For 9 crystals that contain copper we tabulate the maximum zone-centre phonon frequency without LO shift, density, Fermi velocity and bulk modulus. These are computed results, obtained with r2SCAN using VASP.

```
crystal     structure  max. phonon at Γ, no LO shift (cm⁻¹)  density (g/cm³)  mean Fermi velocity (×10⁵ m/s)  bulk modulus (GPa)
TiCu        CsCl type                                 209.3            6.420                             4.0              138.42
NbCu        CsCl type                                 159.3            8.646                             4.0              179.58
CuO         rock salt                                 378.3            7.171                             4.7              204.06
Cu3Pt      Cu3Au type                                 236.5           12.770                             6.0              187.86
YCu         CsCl type                                 147.2            6.067                             6.1               75.03
SrCuO2         P4/mmm                                 517.1            5.745                             6.9              123.54
Cu3Au      Cu3Au type                                 221.3           12.316                             9.1              163.40
CuPtSb   half-Heusler                                 174.8           11.169                             9.3              133.82
Al2Cu    antifluorite                                 288.2            4.145                            11.9              106.65
```

There is a tendency, rather than a strict rule, for a higher bulk modulus to accompany a higher density. Compare CuO with Cu3Au. The bulk modulus is 204.06 GPa for CuO and 163.40 GPa for Cu3Au, so CuO has the higher bulk modulus, but its density is lower: 7.171 g/cm³ against 12.316 g/cm³. For the bulk modulus, the extremes are CuO (204.06 GPa) and YCu (75.03 GPa), the former being the highest and the latter the lowest.